Computed maximum zone-centre phonon frequency without LO shift and density for crystals of four elements

We computed the maximum zone-centre phonon frequency without LO shift and density of 9 crystals of four elements at the PET-OMat-S level in UPET, and the table gathers the values.

| crystal | structure | max. phonon at Γ, no LO shift (cm⁻¹) | density (g/cm³) |
|---|---|---|---|
| Al2GaSbP2 | Imm2 | 401.0 | 3.597 |
| Nb2NiSnO8 | C2/m | 900.1 | 4.777 |
| Ga7As2P3N2 | Imm2 | 467.7 | 4.824 |
| BaSc2ZrO6 | P4/mmm | 806.4 | 5.186 |
| In2BSbAs2 | Imm2 | 563.1 | 5.598 |
| ZnHgSnTe3 | Imm2 | 156.1 | 5.703 |
| TaNb2Al7Ni2 | Cm | 390.9 | 6.110 |
| Mn3WAs2P2 | Pm | 354.7 | 8.306 |
| Pd2Pt2SiGe | P-6m2 | 264.7 | 12.995 |

- As a rule, though not a strict one, the density decreases as the maximum zone-centre phonon frequency without LO shift increases.
- Compare BaSc2ZrO6 and Al2GaSbP2. BaSc2ZrO6 has the higher maximum zone-centre phonon frequency without LO shift, 806.4 cm⁻¹ against 401.0 cm⁻¹, yet the density of BaSc2ZrO6, at 5.186 g/cm³, is higher than the 3.597 g/cm³ of Al2GaSbP2.
- A second exception is Mn3WAs2P2, which has a higher maximum zone-centre phonon frequency without LO shift than ZnHgSnTe3 (354.7 cm⁻¹ against 156.1 cm⁻¹), yet its density is higher than that of ZnHgSnTe3 (8.306 g/cm³ against 5.703 g/cm³).
- The maximum zone-centre phonon frequency without LO shift ranges from 156.1 cm⁻¹ for ZnHgSnTe3 to 900.1 cm⁻¹ for Nb2NiSnO8.